**Films that contain barium: band gap, surface energy and mean nearest-neighbour distance**

The table lists the band gap, surface energy and mean nearest-neighbour distance of 8 films that contain barium, as calculated with PBE in SIESTA.

\begin{tabular}{lrrrrr}
\hline
crystal & crystal structure & film & band gap (eV) & surface energy (J/m²) & mean nearest-neighbour distance (Å) \\
\hline
Ba2CuO3(001) & Immm & 19.4 Å & 0.000 & 0.46 & 2.230 \\
BaNi2P2(101) & I4/mmm & 11.3 Å & 0.000 & 0.91 & 2.427 \\
BaNi2As2(101) & I4/mmm & 11.6 Å & 0.000 & 0.78 & 2.529 \\
BaNiCuAs2(100) & I-4m2 & 4.2 Å & 0.000 & 0.77 & 2.502 \\
BaZn2As2(101) & I4/mmm & 3.9 Å & 0.890 & 0.63 & 2.652 \\
BaAg2S2(11-20) & P-3m1 & 8.8 Å & 1.263 & 0.50 & 2.687 \\
BaSnO2(010) & P2\_1/c & 16.4 Å & 2.022 & 0.28 & 2.272 \\
BaTe(110) & rock salt & 4.9 Å & 3.014 & 0.45 & 3.327 \\
\hline
\end{tabular}

Averaged over the 3 crystals that contain nickel, the band gap is 0.000 eV. For the remaining crystals, the average is 1.438 eV. Crystals with a higher surface energy tend to have a smaller band gap. BaZn2As2(101) and Ba2CuO3(001) go against this. Although the surface energy of BaZn2As2(101) (0.63 J/m²) is higher than that of Ba2CuO3(001) (0.46 J/m²), a larger band gap is obtained for BaZn2As2(101): 0.890 eV against 0.000 eV.